## Calculated mean nearest-neighbour distance and density, crystals of space group Cmc2_1 that contain sulfur

The table covers 6 crystals of space group Cmc2_1 that contain sulfur. Their mean nearest-neighbour distance and density were not measured but calculated, using PET-OMat-S as implemented in UPET 0.3.1. Unlike the other columns, the mean atomic mass came directly from the formula of each crystal.

\begin{tabular}{lrrr}
\hline
crystal & mean nearest-neighbour distance (Å) & mean atomic mass (u) & density (g/cm³) \\
\hline
Cs2S3 & 2.6383 & 72.4 & 3.3 \\
Cu2SiS3 & 2.1858 & 41.9 & 3.9 \\
Zn2CdS3 & 2.3959 & 56.6 & 4.3 \\
Rb2S3 & 2.5855 & 53.4 & 2.8 \\
K2S3 & 2.5341 & 34.9 & 2.0 \\
MgCd2S3 & 2.5019 & 57.6 & 3.8 \\
\hline
\end{tabular}

The density ranged from 2.0 g/cm³ for K2S3 to 4.3 g/cm³ for Zn2CdS3. In most pairs of crystals, the one with the larger mean nearest-neighbour distance had the lower density.

An example that did not follow was Cs2S3 against K2S3. The mean nearest-neighbour distance was 2.6383 Å for Cs2S3 and 2.5341 Å for K2S3, yet the density of Cs2S3 (3.3 g/cm³) was higher than that of K2S3 (2.0 g/cm³). For the series K2S3 2.0 g/cm³, Rb2S3 2.8 g/cm³, Cs2S3 3.3 g/cm³, where one element was replaced by the next heavier one in its group each time, the density rose throughout.